We calculated the volume per atom, density, estimated Vickers hardness and Debye temperature of 14 crystals of space group P3m1 with MACE-MPA-0, using MACE, and collect the values below.

| crystal | volume per atom (Å³) | density (g/cm³) | estimated Vickers hardness (GPa) | elastic Debye temperature (K) |
|---|---|---|---|---|
| Ga2InSbAs2 | 27.9 | 5.22 | 3.0 | 215.0 |
| In6As5P | 29.2 | 5.19 | 3.3 | 221.5 |
| GeSn2C | 22.2 | 6.02 | 3.6 | 236.7 |
| Al2SbAs | 26.4 | 3.94 | 4.2 | 296.9 |
| AlGaSbP | 25.1 | 4.12 | 4.7 | 311.0 |
| Al5BAs6 | 22.1 | 3.73 | 4.8 | 348.8 |
| Ga3SbP2 | 23.6 | 4.60 | 4.9 | 305.9 |
| GaAlAs2 | 23.6 | 4.33 | 5.0 | 319.8 |
| AlGa3In4P8 | 23.7 | 4.13 | 5.2 | 334.3 |
| GaB3As4 | 15.9 | 5.26 | 6.7 | 384.1 |
| GaB2As2P | 15.9 | 4.74 | 7.6 | 429.0 |
| GaInN2 | 13.8 | 6.38 | 9.4 | 430.7 |
| Al3GaPN3 | 12.8 | 3.64 | 10.7 | 627.3 |
| Al2GaN3 | 11.0 | 4.17 | 16.4 | 759.6 |

The Debye temperature spans from 215.0 K for Ga2InSbAs2 to 759.6 K for Al2GaN3. In most pairs of crystals, the one with the higher Debye temperature also has the higher estimated Vickers hardness. An exception appears between Al5BAs6 (Debye temperature 348.8 K, estimated Vickers hardness 4.8 GPa) and GaAlAs2 (Debye temperature 319.8 K, estimated Vickers hardness 5.0 GPa). The Debye temperature is higher for Al5BAs6, but its estimated Vickers hardness is lower. The 3 crystals that contain nitrogen have a mean Debye temperature of 605.9 K, the others one of 309.4 K.